### Computed minimum optical phonon frequency, maximum zone-centre phonon frequency without LO shift, mean nearest-neighbour distance and density of crystals that contain lithium

The table summarizes the minimum optical phonon frequency, maximum zone-centre phonon frequency without LO shift, mean nearest-neighbour distance and density computed for 13 crystals that contain lithium, using the PET-MAD-S 1.6 method as implemented in UPET 0.3.1.

```
crystal             min. optical phonon at Γ (cm⁻¹)  max. phonon at Γ, no LO shift (cm⁻¹)  mean nearest-neighbour distance (Å)  density (g/cm³)
LiBiSe2 (R-3m)                                55.26                                226.93                                2.869             6.39
Li2PdSb (F-43m)                              130.65                                360.77                                2.745             6.31
LiIn2Ge (Heusler)                             53.36                                211.64                                3.048             5.89
LiAg3Br4 (C2/m)                               34.43                                223.13                                2.820             5.76
Li2NbSbO6 (R-3)                              102.70                                842.55                                1.964             5.15
LiSbSe2 (Cm)                                 −27.09                                241.86                                2.627             4.88
LiInBiCl (P-6m2)                            −192.76                                238.48                                2.911             4.61
Li6MgI8 (Fm-3m)                               51.06                                295.86                                2.965             4.17
Li2AlAg (Heusler)                            127.17                                403.02                                2.710             4.03
LiNbS3 (R3c)                                  90.57                                450.27                                2.344             3.36
Li2MgCd (P6_3/mmc)                           −31.50                                375.40                                2.740             2.97
NaLi2F3 (P2/m)                               −49.28                                538.67                                2.086             2.71
Li6Mg5Al (P3m1)                               77.89                                330.74                                2.878             1.31
```

- The mean nearest-neighbour distances range from 1.964 Å for Li2NbSbO6 to 3.048 Å for LiIn2Ge.
- A higher maximum zone-centre phonon frequency without LO shift is generally accompanied by a smaller mean nearest-neighbour distance, although the trend is not strict.
- This tendency is not followed by Li6MgI8 and LiAg3Br4. Although the maximum zone-centre phonon frequency without LO shift of Li6MgI8 is higher (295.86 cm⁻¹ against 223.13 cm⁻¹), its mean nearest-neighbour distance of 2.965 Å is larger than the 2.820 Å of LiAg3Br4.

In the table, imaginary phonon frequencies are reported as negative values. Their presence shows that the structure is not stable in the given form.